Overview of maximum shift of a host atom and outward shift of the neighbours for point defects in crystals that contain carbon

This page gives calculated maximum shift of a host atom and outward shift of the neighbours for 7 point defects in crystals that contain carbon. The calculations were done in UPET at the PET-OMat-S level.

```
crystal      crystal structure                                                               defect  max. shift of a host atom (Å)  mean outward shift of neighbours (Å)
Si7Ge2C5                    Cm                           Ge vacancy (site 1 of 2), cell of 27 atoms                            0.4                                -0.267
Si5Ge4Sn3C4               P3m1                            C vacancy (site 1 of 4), cell of 47 atoms                            0.1                                -0.094
TiNb4CN4                  C2/m                   Nb vacancy (next to 2 C and 4 N), cell of 29 atoms                            0.2                                 0.023
Nb2C                 CdI2 type  C vacancy, −1% biaxial strain in the (0001) plane, cell of 26 atoms                            0.0                                 0.036
YB2C2                   P4/mbm                                          C vacancy, cell of 39 atoms                            0.5                                 0.058
ZrHf3C3N                  Pmmm                  C vacancy (next to 4 Hf and 2 Zr), cell of 31 atoms                            0.1                                 0.081
Si5SnC6                   P3m1                    Sn-on-Si antisite (site 1 of 5), cell of 48 atoms                            0.2                                 0.178
```

The largest maximum shift of a host atom in the table belongs to the C vacancy in YB2C2 (0.5 Å), the smallest maximum shift of a host atom to the C vacancy in Nb2C (0.0 Å). For these crystals, knowing the outward shift of the neighbours tells you little about the maximum shift of a host atom.